# Crystals of space group P4/nmm that contain carbon, calculated lattice parameter c and mean nearest-neighbour distance

Values of lattice parameter c and mean nearest-neighbour distance for 7 crystals of space group P4/nmm that contain carbon are given below. They were calculated with Quantum ESPRESSO 7.5 at the PBE level.

```
crystal   c (Å)  mean nearest-neighbour distance (Å)
ScPdC2   7.4490                                1.779
LiScC2   7.7286                                1.771
ScAuC2   7.9026                                1.816
ScAgC2   7.9360                                1.809
Ta2CN    8.9317                                2.201
Nb2CN    8.9509                                2.207
ScHgC2   9.9114                                1.840
```

Where the mean nearest-neighbour distance is larger, the lattice parameter c is mostly larger too. An exception: ScPdC2 has a larger mean nearest-neighbour distance than LiScC2 (1.779 Å against 1.771 Å), yet its lattice parameter c of 7.4490 Å is smaller than the 7.7286 Å of LiScC2. The largest lattice parameter c is found for ScHgC2, with 9.9114 Å. The smallest is found for ScPdC2, with 7.4490 Å.